Density of states near the Fermi level and Fermi velocity for elemental crystals: calculated values

The table below lists density of states near the Fermi level and Fermi velocity for 8 elemental crystals, all calculated with LAK in VASP 6.6.1. For the structures, we relied on a prior relaxation with PBEsol.

| crystal | DOS within 0.2 eV of the Fermi level (states/eV per atom) | mean Fermi velocity (×10⁵ m/s) |
|---|---|---|
| Lu (hcp) | 1.53 | 3.3 |
| Cu (hcp) | 0.30 | 10.2 |
| Rh (fcc) | 1.21 | 6.5 |
| Bi (fcc) | 0.70 | 13.0 |
| Ir (fcc) | 0.85 | 8.3 |
| Bi (Pm-3m) | 0.50 | 18.2 |
| In (P6/mmm) | 0.54 | 13.7 |
| Sn (Cmmm) | 0.49 | 14.2 |

The highest Fermi velocity in the table belongs to Bi (Pm-3m) (18.2 ×10⁵ m/s), the lowest to Lu (3.3 ×10⁵ m/s). The density of states near the Fermi level and the Fermi velocity tend to move in opposite directions: where the density of states near the Fermi level is higher, the Fermi velocity is mostly lower. Look at Bi (Pm-3m) and Cu to see that the rule is not strict: Bi (Pm-3m) has a higher density of states near the Fermi level (0.50 states/eV per atom against 0.30 states/eV per atom), but a higher Fermi velocity (18.2 ×10⁵ m/s against 10.2 ×10⁵ m/s).